The table below lists the maximum gap near the Fermi level and maximum atomic spin moment of 16 point defects in crystals that contain oxygen, calculated with r2SCAN in the unnamed code. Before these calculations, the structures had been relaxed with a different method, PBE.

| crystal | crystal structure | defect | max. gap near the Fermi level (eV) | max. spin moment of an atom (μB) |
|---|---|---|---|---|
| FeAgMo2O8 | P2 | Cu interstitial, cell of 25 atoms | 0.34 | 3.665 |
| MgCoO2 | Pmn2_1 | Co vacancy, cell of 31 atoms | 0.90 | 2.576 |
| ZrHfSi2O8 | Pm | Si vacancy (site 2 of 2), cell of 23 atoms | 3.15 | 1.214 |
| Si2GeO6 | C2 | Ge vacancy, cell of 35 atoms | 3.12 | 0.691 |
| Sc2ZnGeO6 | R3 | Sc vacancy (site 2 of 2), cell of 39 atoms | 2.53 | 0.627 |
| Al2O3 | R-3c | N-doped, cell of 40 atoms | 4.28 | 0.593 |
| HfSiO4 | I4_1/amd | N-doped, cell of 36 atoms | 3.62 | 0.534 |
| MgZn2O3 | Cmc2_1 | Zn vacancy (site 1 of 2), cell of 23 atoms | 1.89 | 0.419 |
| Zn3CdO4 | Cm | Cd vacancy (site 2 of 2), cell of 31 atoms | 0.82 | 0.406 |
| MgZn4CdO6 | Cm | Zn vacancy (site 3 of 4), cell of 35 atoms | 1.31 | 0.330 |
| WSiO4 | I-4m2 | Sb-doped, cell of 24 atoms | 1.17 | 0.306 |
| Cd2SnO4 | Pbam | Cd vacancy, cell of 27 atoms | 0.73 | 0.279 |
| Ba2SrTi3O9 | Pmm2 | Ba vacancy, cell of 29 atoms | 2.15 | 0.252 |
| HfZn2SnO6 | R3 | Zn vacancy (site 2 of 2), cell of 39 atoms | 3.07 | 0.240 |
| LaYAl2O6 | Imm2 | Cd-doped, cell of 40 atoms | 4.39 | 0.120 |
| Li2TaNbO6 | R3 | Hg-doped, cell of 40 atoms | 3.19 | 0.097 |

Knowing the maximum gap near the Fermi level of a crystal here tells you little about its maximum atomic spin moment. The Cu interstitial in FeAgMo2O8 has the largest maximum atomic spin moment, 3.665 μB, and Hg-doped Li2TaNbO6 the smallest, 0.097 μB.